Here we collect 13 sheets that contain chlorine. For each, the ionisation energy, electron affinity and band gap were calculated with r2SCAN+rVV10, using VASP. Before these calculations, the structures were relaxed with a different method, PBE+D3(BJ).

| crystal | form | ionisation energy (eV) | electron affinity (eV) | band gap (eV) |
|---|---|---|---|---|
| ZnCl2 | single layer | 8.19 | 2.9 | 5.3 |
| TiCl3 | 2 layers | 5.57 | 5.3 | 0.3 |
| InClO | single layer | 8.02 | 4.8 | 3.2 |
| CdCl2 | parallel, Cl over a deeper Cl | 8.36 | 4.0 | 4.4 |
| HfNCl | single layer | 6.42 | 3.8 | 2.6 |
| MgCl2 | single layer | 8.62 | 1.6 | 7.0 |
| ZrHfN2Cl2 | 2 layers | 6.84 | 4.6 | 2.3 |
| ScCl3 | 4 layers | 8.44 | 4.2 | 4.2 |
| AlCl3 | 5 layers | 8.13 | 2.3 | 5.8 |
| CuCl | 4 layers | 5.96 | 3.4 | 2.5 |
| VClO | single layer | 5.59 | 5.4 | 0.2 |
| Mg2BrCl3 | 2 layers | 8.22 | 2.0 | 6.3 |
| VCl3 | single layer | 6.56 | 6.0 | 0.6 |

There is a general tendency for the band gap to be smaller in crystals whose electron affinity is larger. An exception appears with ScCl3 and CuCl. The band gap of ScCl3 is larger (4.2 eV, against 2.5 eV for CuCl), even though ScCl3 has the larger electron affinity (4.2 eV, against 3.4 eV). The band gap ranges from 0.2 eV for VClO up to 7.0 eV for MgCl2.